**Table of static permittivity and minimum direct gap for crystals of space group I-42m**

Here we collect calculated static permittivity and minimum direct gap for 15 crystals of space group I-42m. The calculations used PBEsol and were run in VASP.

| crystal | static relative permittivity | minimum direct gap (eV) |
|---|---|---|
| BeCd3S4 | 9.5 | 1.6 |
| Mg2AlAgSe4 | 8.1 | 1.7 |
| Li2ZnSnS4 | 8.2 | 1.8 |
| CaLi2GeO4 | 10.1 | 4.4 |
| Al2GaBN4 | 9.6 | 3.0 |
| Mg2AlCuTe4 | 9.5 | 1.4 |
| Na3VO4 | 5.3 | 4.1 |
| Rb3VO8 | 10.1 | 1.3 |
| ZnBe3O4 | 8.1 | 4.3 |
| Al4CN2O | 9.8 | 2.4 |
| ZnGa2S4 | 9.5 | 2.0 |
| ScGaAg2S4 | 10.0 | 1.3 |
| LiMg2AlSe4 | 7.3 | 2.7 |
| HfZnGa2N4 | 11.4 | 2.7 |
| BaNa2SiS4 | 10.7 | 2.9 |

With static permittivities of 8.2 and 8.1, Li2ZnSnS4 and ZnBe3O4 are hardly different in this respect. Their minimum direct gaps, 1.8 eV and 4.3 eV, are clearly apart. Knowing the static permittivity of a crystal in this table tells you little about its minimum direct gap. If we separate out the 5 crystals that contain oxygen, their mean minimum direct gap comes to 3.3 eV, against 2.1 eV for the rest.